In this experiment 8 crystals that contain tantalum were calculated with r2SCAN in VASP, and their density of states near the Fermi level and formation energy are set out below. The column of mean atomic mass derives from the formula alone, not from the calculations.

| crystal | mean atomic mass (u) | DOS within 0.2 eV of the Fermi level (states/eV per atom) | formation energy (eV/atom) |
|---|---|---|---|
| Ta2NbW2C5 (C2/m) | 88.25 | 0.4 | -0.34 |
| Mg2TaPt3 (P4/mmm) | 135.80 | 0.4 | -0.83 |
| TaNbW2C2N2 (Pmm2) | 86.70 | 0.1 | -0.76 |
| TaNbGe2 (P-6m2) | 104.78 | 0.9 | 0.21 |
| TaNiSi2 (Pmn2_1) | 73.95 | 0.4 | -0.31 |
| Zr2TaGe2 (P4/mbm) | 101.73 | 0.4 | -0.79 |
| TiTaCo3Ru3 (P4mm) | 88.60 | 1.1 | -0.12 |
| Ti2TaCo6 (C222) | 70.03 | 1.0 | -0.05 |

On the whole, the density of states near the Fermi level is higher where the formation energy is higher. An exception is TaNbW2C2N2: its formation energy is higher than that of Mg2TaPt3 (-0.76 eV/atom against -0.83 eV/atom), yet its density of states near the Fermi level is lower (0.1 states/eV per atom against 0.4 states/eV per atom). The highest density of states near the Fermi level belongs to TiTaCo3Ru3 (1.1 states/eV per atom) and the lowest to TaNbW2C2N2 (0.1 states/eV per atom).

The calculations cannot tell whether each of these crystals can be made, and a number of them are purely hypothetical.